11 crystals of space group Fm-3m that contain niobium are listed below with their Young's modulus and lattice parameter a. All values were calculated with MACE-MPA-0 in MACE 0.3.16.

```
crystal    Young's modulus (GPa)  a (Å)
Cs2NbSbO6                    229  8.346
Ba2ScNbO6                    216  8.327
K2NbBiO6                     207  8.320
Ba2LuNbO6                    205  8.453
BaSrNb2O6                    190  8.230
BaCaNb2O6                    182  8.189
Ba2NbRuO6                    174  8.213
KNb2BiO6                     168  8.160
HfNbPb2O6                    145  8.266
ZrNbPb2O6                    122  8.308
TiNb3                         19  6.605
```

Range of the lattice parameter a: from 6.605 Å for TiNb3 to 8.453 Å for Ba2LuNbO6. In most cases, the lattice parameter a is larger where the Young's modulus is higher. One case against the trend: for BaCaNb2O6 the Young's modulus is 182 GPa and the lattice parameter a is 8.189 Å, for ZrNbPb2O6 the Young's modulus is 122 GPa and the lattice parameter a is 8.308 Å. The higher Young's modulus here comes with the smaller lattice parameter a. Ba2ScNbO6 and Ba2LuNbO6 also go against the tendency. The Young's modulus of Ba2ScNbO6 is higher (216 GPa vs. 205 GPa), but its lattice parameter a (8.327 Å) is smaller than that of Ba2LuNbO6 (8.453 Å).

Whether each crystal can actually be made is not settled by these calculations. Some are known only on paper.